Distance to the site's neighbours, maximum gap near the Fermi level and substitution energy for point defects in crystals that contain oxygen

For 6 point defects in crystals that contain oxygen, the table gives the distance to the site's neighbours, maximum gap near the Fermi level and substitution energy, as calculated with r2SCAN in VASP.

```
crystal    crystal structure                      defect  mean distance to neighbours (Å)  max. gap near the Fermi level (eV)  substitution energy (eV)
ZnO                 wurtzite  Be-doped, cell of 36 atoms                            1.704                                1.39                      -2.1
SrTiO3                I4/mcm  Ni-doped, cell of 40 atoms                            1.902                                0.70                       8.3
Sr2MnO4               I4/mmm  Ga-doped, cell of 28 atoms                            1.970                                1.23                       2.0
ScIn3O6                   R3  Ti-doped, cell of 40 atoms                            2.028                                2.65                       2.0
LiNO3                   R-3c  Cl-doped, cell of 30 atoms                            2.177                                1.52                       2.5
Sr2ZrTiO6               I4/m  Ca-doped, cell of 30 atoms                            2.819                                3.16                       0.3
```

The largest maximum gap near the Fermi level belongs to Ca-doped Sr2ZrTiO6, at 3.16 eV. The smallest belongs to Ni-doped SrTiO3, at 0.70 eV. Crystals with a larger maximum gap near the Fermi level mostly have a larger distance to the site's neighbours as well. An exception: the maximum gap near the Fermi level of Be-doped ZnO is larger than that of Ni-doped SrTiO3 (1.39 eV against 0.70 eV), but its distance to the site's neighbours is smaller (1.704 Å against 1.902 Å).

Each defect is neutral, and any atom added or removed is exchanged with its pure element.